# Computed maximum zone-centre phonon frequency without LO shift and entropy at 298 K for crystals of the CsCl type

Using VASP with PBEsol, I obtained the maximum zone-centre phonon frequency without LO shift and entropy at 298 K of 13 crystals of the CsCl type, listed in the table below. Note on the mean atomic mass: it follows from the formula and does not depend on the calculations.

```
crystal	mean atomic mass (u)	max. phonon at Γ, no LO shift (cm⁻¹)	entropy at 298 K (J/(K·mol of atoms))
LiPd	57	397	28.0
MnSi	42	361	22.7
AlIr	110	294	26.9
MgSc	35	265	32.1
LuMg	100	226	40.3
ScRu	73	220	31.6
GaNi	64	214	34.8
MgAu	111	205	40.8
YIr	141	150	39.6
LaZn	102	123	48.0
LaCd	126	104	52.4
LaHg	170	80	57.3
BaHg	169	76	59.6
```

BaHg has the highest entropy at 298 K in the table, at 59.6 J/(K·mol of atoms), while the lowest entropy at 298 K, 22.7 J/(K·mol of atoms), belongs to MnSi. Looking at the entropies at 298 K and maximum zone-centre phonon frequencies without LO shift together, a higher entropy at 298 K is mostly accompanied by a lower maximum zone-centre phonon frequency without LO shift. The tendency does not hold for LuMg and GaNi. The entropy at 298 K of LuMg is higher (40.3 J/(K·mol of atoms), against 34.8 J/(K·mol of atoms) for GaNi). Its maximum zone-centre phonon frequency without LO shift is higher (226 cm⁻¹, against 214 cm⁻¹). Separating the 3 crystals that contain lanthanum from the rest gives mean entropies at 298 K of 52.6 J/(K·mol of atoms) and 35.6 J/(K·mol of atoms), respectively.